Crystals that contain molybdenum: volume per atom and density

We calculated the volume per atom and density of 10 crystals that contain molybdenum with PET-OMAD-S+D3(BJ), using UPET 0.3.1, and collected the results in the table. You can get the mean atomic mass from the formula alone, without any calculation of the crystal.

| crystal | structure | volume per atom (Å³) | density (g/cm³) | mean atomic mass (u) |
|---|---|---|---|---|
| Mo4TeSe3S4 | P3m1 | 17.9 | 6.77 | 73 |
| MoTeSe | P6_3mc | 20.6 | 8.13 | 101 |
| W2MoSi6 | C222 | 12.9 | 9.06 | 70 |
| W2MoS6 | Cm | 16.4 | 7.40 | 73 |
| Mo4Se7S | Cm | 18.4 | 7.29 | 81 |
| WMo3O8 | P-6m2 | 11.2 | 7.41 | 50 |
| WMoO4 | P-6m2 | 11.3 | 8.45 | 57 |
| CrMoO6 | Pm | 14.2 | 3.58 | 30 |
| MoTeSe | P-3m1 | 20.7 | 8.08 | 101 |
| Mo4TeSe4S3 | Cm | 18.4 | 6.96 | 77 |

Compare the volume per atom and mean atomic mass columns: a larger volume per atom tends to go with a higher mean atomic mass. Not every pair follows this. For CrMoO6 and WMoO4 the volume per atom is 14.2 Å³ and 11.3 Å³, and the mean atomic mass is 30 u and 57 u, so CrMoO6 has the larger volume per atom but the lower mean atomic mass.